For 9 films with (10-11) faces, we calculated the ionisation energy, band gap and electron affinity with PBEsol, using Quantum ESPRESSO. The results are collected in the table below.

```
crystal	crystal structure	film	ionisation energy (eV)	band gap (eV)	electron affinity (eV)
NaNbO3(10-11)	R-3	17.7 Å	6.6	3.87	2.7
C(10-11)	R-3	3.9 Å, H-capped	4.6	3.50	1.1
TiO2(10-11)	P3_221	7.8 Å	7.9	3.45	4.5
Zr2Ge4SeO11(10-11)	–	12 Å, Se at the surface	6.1	2.26	3.8
SiSn(10-11)	R-3m	3.6 Å, H-capped	5.2	1.48	3.7
Li2ZrN2(10-11)	P-3m1	7.5 Å	3.4	0.98	2.4
SiGe3(10-11)	R-3m	10.3 Å, H-capped	4.5	0.84	3.7
SrCd2Sb2(10-11)	–	7 Å, Sr at the surface	4.2	0.65	3.5
SrCd2As2(10-11)	P-3m1	10.2 Å	3.9	0.55	3.3
```

As a rule, the ionisation energy tends to be higher where the band gap is larger. Compare C(10-11) and Zr2Ge4SeO11(10-11): C(10-11) has a larger band gap, 3.50 eV against 2.26 eV, and still its ionisation energy of 4.6 eV is lower than the 6.1 eV of Zr2Ge4SeO11(10-11). Splitting the table helps here: 3 crystals contain oxygen, with a mean band gap of 3.19 eV, while the other crystals average 1.33 eV.